Each row gives band gap, work function and energy above the bulk for one of 6 sheets that contain indium. The values come from PBE+D3(BJ) calculations in VASP.

| crystal | form | band gap (eV) | work function (eV) | energy above the bulk (J/m²) |
|---|---|---|---|---|
| InSb | 4 layers | 0.0 | 4.642 | 0.87 |
| In2BiSb | single layer | 0.0 | 4.647 | 0.87 |
| In3Te4 | 2 layers | 0.0 | 4.951 | 0.46 |
| AlInTe3 | 2 layers | 0.0 | 4.994 | 0.35 |
| ScNb2InSe4S4 | 2 layers | 0.0 | 5.553 | 0.46 |
| InAsS4 | single layer | 0.0 | 6.087 | 0.38 |

A larger work function tends to go with a lower energy above the bulk. This is a tendency, not a strict rule. An exception: ScNb2InSe4S4 has a larger work function than AlInTe3 (5.553 eV against 4.994 eV), yet its energy above the bulk of 0.46 J/m² is higher than the 0.35 J/m² of AlInTe3.